The volume per atom and density of 7 crystals of space group P3m1 are shown below. They were computed with UPET 0.3.1 at the PET-OMat-S level. The mean atomic mass depends only on the formula. The calculations do not affect it.

```
crystal     volume per atom (Å³)  mean atomic mass (u)  density (g/cm³)
TiSi7C8                     10.8                    21             3.26
AlCu                        13.7                    45             5.49
NbC                         14.4                    52             6.05
Si7Ge4SnC4                  16.4                    41             4.15
Zn6SeS5                     20.8                    53             4.21
MnZn5Te6                    30.0                    96             5.29
Ca2AsBr                     32.2                    59             3.02
```

The volume per atom and the mean atomic mass tend to rise together. A larger volume per atom usually goes with a higher mean atomic mass. Si7Ge4SnC4 goes against this tendency when set beside AlCu. Its volume per atom is larger (16.4 Å³ against 13.7 Å³). Its mean atomic mass is lower (41 u against 45 u). The table holds 3 crystals that contain carbon. The mean volume per atom is 13.9 Å³ for these and 24.2 Å³ for the rest.